The table lists the volume per atom and density of 13 crystals that contain nickel, calculated with CHGNet 0.3.0 in the chgnet package. The mean atomic mass is not a calculated result but follows from the formula.

| crystal | mean atomic mass (u) | volume per atom (Å³) | density (g/cm³) |
|---|---|---|---|
| YNi2B2C (I4/mmm) | 40 | 10.86 | 6.1 |
| ScNiSb (half-Heusler) | 75 | 19.20 | 6.5 |
| La2CdNiO6 (R-3) | 54 | 12.92 | 7.0 |
| NiGe (Pnma) | 66 | 13.68 | 8.0 |
| LaNi4Cu (P-6m2) | 73 | 14.45 | 8.4 |
| NdFeNi4 (P-6m2) | 72 | 14.29 | 8.4 |
| FeNi (Cccm) | 57 | 11.22 | 8.5 |
| FeNi (P2/m) | 57 | 11.20 | 8.5 |
| ZnNiCu2 (P4/mmm) | 63 | 11.96 | 8.7 |
| GaNi3 (Cu3Au type) | 61 | 11.41 | 8.9 |
| NbNi3 (I4/mmm) | 67 | 12.44 | 9.0 |
| Ni2CuSn (Amm2) | 75 | 13.29 | 9.4 |
| Fe2Ni5Pt (Cmmm) | 75 | 11.60 | 10.7 |

On the whole, entries whose mean atomic mass is higher also show a larger volume per atom. Compare Fe2Ni5Pt and NiGe: Fe2Ni5Pt has the higher mean atomic mass, 75 u against 66 u, yet its volume per atom of 11.60 Å³ is smaller than the 13.68 Å³ found for NiGe. In this set, the volume per atom is largest for ScNiSb (19.20 Å³) and smallest for YNi2B2C (10.86 Å³).